Crystals that contain indium: density and volume per atom

Calculated with PBE in the unnamed plane-wave code, the density and volume per atom of 10 crystals that contain indium are summarized in the following table. Unlike the other columns, the mean atomic mass is obtained from the formula rather than from the calculations.

```
crystal,structure,density (g/cm³),mean atomic mass (u),volume per atom (Å³)
ScInTeSe,P6_3mc,5.3,92,28
InBi2F3,R-3m,8.2,98,20
In8H,I-4m2,6.6,102,26
GaIn3P4,I-42m,4.5,67,25
InSi2B3,P-3m1,3.7,34,15
AlIn2N3,P1,5.9,50,14
Al2InN3,P6_3/mmc,5.9,35,10
InW,zinc blende,8.4,149,30
GaIn2N,R-3m,4.3,78,31
In5Sb3As2,Pm,6.7,109,27
```

Among the crystals listed, the largest volume per atom is found for GaIn2N, at 31 Å³, while Al2InN3 has the smallest, at 10 Å³. With few exceptions, the mean atomic mass is higher where the volume per atom is larger. Exceptions do occur. GaIn2N has a larger volume per atom than In8H (31 Å³ against 26 Å³), yet its mean atomic mass is lower (78 u against 102 u).